Crystals that contain tellurium: density and minimum direct gap

Calculations with r2SCAN+rVV10 in VASP 6.6.1 give the density and minimum direct gap shown here. The set holds 9 crystals that contain tellurium.

| crystal | density (g/cm³) | minimum direct gap (eV) |
|---|---|---|
| Pb4TeSe2S (Pm) | 7.88 | 0.556 |
| BiSbTe3 (R3m) | 6.97 | 0.461 |
| Mo2TeSe2S (P3m1) | 6.69 | 0.739 |
| Ge3PbTe4 (Pm) | 6.62 | 0.753 |
| Cd5Te3Se2 (I-4m2) | 5.69 | 0.954 |
| Sn4TeSeS2 (Pm) | 5.62 | 0.937 |
| ScInTeSe2 (R3m) | 5.53 | 1.138 |
| MgTe (NiAs type) | 4.85 | 2.762 |
| LiAlTe2 (P3m1) | 4.58 | 1.561 |

In most cases, the density is lower when the minimum direct gap is larger. This is a tendency, not a law. Not every crystal fits. Pb4TeSe2S has a larger minimum direct gap than BiSbTe3 (0.556 eV against 0.461 eV), but a higher density (7.88 g/cm³ against 6.97 g/cm³). Of all the crystals here, Pb4TeSe2S has the highest density. Its value is 7.88 g/cm³. The lowest density is that of LiAlTe2, 4.58 g/cm³.